Below are 14 crystals that contain aluminium with their bulk modulus, elastic constant C13, shear modulus and formation energy, as calculated in UPET with PET-OMAD-S.

| crystal | structure | bulk modulus (GPa) | C13 (GPa) | shear modulus (GPa) | formation energy (eV/atom) |
|---|---|---|---|---|---|
| MgTiAl2N4 | P-6m2 | 187 | 70.91 | 87.22 | -1.2002 |
| Ta3Al3N8 | R-3m | 229 | 100.40 | 110.23 | -1.1736 |
| Sc2AlIn2N5 | R3m | 192 | 88.74 | 120.52 | -0.9788 |
| Al2GaP2N | I-4m2 | 108 | 82.73 | 58.40 | -0.6050 |
| V2AlC | R-3m | 162 | 94.58 | 74.14 | -0.5331 |
| Zr2Al3Ga3 | P-4m2 | 95 | 68.43 | 51.56 | -0.5027 |
| Al2AsP | I-42d | 76 | 58.94 | 38.89 | -0.4988 |
| Al3Ga5As5P3 | P3m1 | 69 | 31.44 | 38.29 | -0.3842 |
| ZnAl4Pt | I422 | 110 | 81.94 | 31.93 | -0.3612 |
| ZnAl4Pd | I422 | 102 | 74.05 | 30.04 | -0.2892 |
| Al2GaIn2As5 | R3m | 60 | 33.07 | 29.90 | -0.2890 |
| CaAl2Ga2 | P-3m1 | 47 | 35.24 | 16.93 | -0.1789 |
| Al2In | I4/mmm | 57 | 47.50 | 10.87 | 0.1262 |
| NbAlC2 | P-6m2 | 219 | 101.88 | 99.48 | 0.1471 |

Of all crystals in the table, Ta3Al3N8 has the highest bulk modulus (229 GPa) and CaAl2Ga2 the lowest bulk modulus (47 GPa). On the whole, the elastic constant C13 and the bulk modulus go up together: a higher elastic constant C13 tends to come with a higher bulk modulus. Al2GaP2N and MgTiAl2N4 go the other way. Although the elastic constant C13 of Al2GaP2N (82.73 GPa) is higher than that of MgTiAl2N4 (70.91 GPa), the bulk modulus of Al2GaP2N (108 GPa) is lower than that of MgTiAl2N4 (187 GPa). Averaged over the 4 crystals that contain nitrogen, the bulk modulus is 179 GPa. For the rest it is 100 GPa.